Mean nearest-neighbour distance and band gap across single layers that contain sulfur

The table lists the mean nearest-neighbour distance and band gap of 11 single layers that contain sulfur, all calculated with LDA in GPAW.

| crystal | mean nearest-neighbour distance (Å) | band gap (eV) |
|---|---|---|
| VCoS2Br2 | 2.303 | 0.000 |
| NbInS3 | 2.374 | 0.000 |
| Ga8Te3SeS4 | 2.427 | 1.148 |
| TaS2 | 2.443 | 0.000 |
| Ga2TeS | 2.444 | 0.881 |
| Ge4TeSe3S4 | 2.459 | 0.000 |
| Mo3Te3Se2S | 2.508 | 1.471 |
| ZrPbSe2S2 | 2.576 | 0.000 |
| GeBiSbS4 | 2.636 | 0.000 |
| SbSBr | 2.731 | 0.530 |
| Bi2TeSeS | 2.900 | 0.880 |

The mean nearest-neighbour distance and the band gap show no clear relation in this table. Bi2TeSeS reaches the largest mean nearest-neighbour distance in the table (2.900 Å), while VCoS2Br2 has the smallest (2.303 Å). The mean nearest-neighbour distance barely separates Ga2TeS (2.444 Å) from Ge4TeSe3S4 (2.459 Å), while the band gap does: 0.881 eV against 0.000 eV.